### Computed formation energy, density and mean nearest-neighbour distance for a set of crystals of three elements

With MACE, the formation energy, density and mean nearest-neighbour distance were computed at the MACE-MPA-0 level for 13 crystals of three elements, which are collected in the following table. The column for the mean atomic mass is derived from the chemical formula of each crystal.

```
crystal          structure  formation energy (eV/atom)  density (g/cm³)  mean nearest-neighbour distance (Å)  mean atomic mass (u)
TiAlN2                Pmmn                       -1.43              4.7                               2.0413                  25.7
Mg4Se3S5                P1                       -0.78              3.1                               2.3518                  41.2
LaScO3                Pmm2                       -3.39              5.1                               2.1868                  46.4
ZnSnO3                Ibam                       -1.49              4.2                               1.9672                  46.4
Ni6MoSi6            P6/mmm                       -0.47              6.7                               2.3760                  47.4
Si5Ge2Sn                Pm                        0.06              3.7                               2.4082                  50.5
CeGaO3    cubic perovskite                       -2.64              7.3                               2.1080                  51.6
CeSnO4              P4/nmm                       -2.56              7.2                               2.2829                  53.8
Mn2SbCl              P-6m2                       -0.07              5.1                               2.7676                  66.8
TiMoGe              I4/mmm                       -0.46              7.6                               2.5868                  72.1
Fe2GeSn              P-6m2                       -0.01              7.7                               2.5469                  75.8
TiTaCo2             P4/mmm                       -0.24             10.4                               2.6206                  86.7
TaIrSi2             Pmn2_1                       -0.37             12.6                               2.4680                 107.3
```

For most crystals in the table, a larger mean nearest-neighbour distance is accompanied by a higher formation energy. An exception to this tendency is LaScO3: its mean nearest-neighbour distance is larger than that of ZnSnO3 (2.1868 Å against 1.9672 Å), yet its formation energy is lower (-3.39 eV/atom against -1.49 eV/atom). A further exception is found for TiMoGe and Si5Ge2Sn: the mean nearest-neighbour distance of TiMoGe is larger (2.5868 Å against 2.4082 Å), yet its formation energy is lower (-0.46 eV/atom against 0.06 eV/atom). The mean nearest-neighbour distance ranges from 1.9672 Å for ZnSnO3 to 2.7676 Å for Mn2SbCl.